### Computed density of states near the Fermi level and work function for a set of films that contain indium

Listed below are 12 films that contain indium with their density of states near the Fermi level and work function. All values were computed with PBE using GPAW.

```
crystal            crystal structure                     film  DOS within 0.2 eV of the Fermi level (states/eV per atom)  work function (eV)
Ba6AlIn2As3(010)                   –   8 Å, In at the surface                                                       1.02               2.929
Li6AlGa2In(11-20)                  –   9 Å, Al at the surface                                                       0.29               3.733
InHg(11-20)                     R-3m                    9.3 Å                                                       0.43               3.888
Mg5In2W7(100)                      –  12 Å, In at the surface                                                       0.69               3.981
Al2InNi3(11-20)                    –   8 Å, In at the surface                                                       0.71               4.207
InNi3CuSn(001)                     –  13 Å, In at the surface                                                       0.68               4.211
InAuSn(11-20)                   P3m1                    9.4 Å                                                       0.42               4.234
InNiCu(11-20)                   P3m1                    8.7 Å                                                       0.59               4.397
InNi4Sb(11-20)                 P-6m2                    4.3 Å                                                       1.17               4.463
InAs(001)                  rock salt                   17.3 Å                                                       0.61               4.532
In2SbAs(11-20)                  R-3m                    8.3 Å                                                       0.57               4.570
InP(10-10)                 NiAs type                    6.7 Å                                                       0.48               5.175
```

The work function is largest for InP(10-10) and smallest for Ba6AlIn2As3(010), at 5.175 eV and 2.929 eV respectively. No trend linking work function to density of states near the Fermi level is evident in the data. InNi4Sb(11-20) and InAs(001) have almost the same work function (4.463 eV and 4.532 eV) but clearly different density of states near the Fermi level (1.17 states/eV per atom and 0.61 states/eV per atom).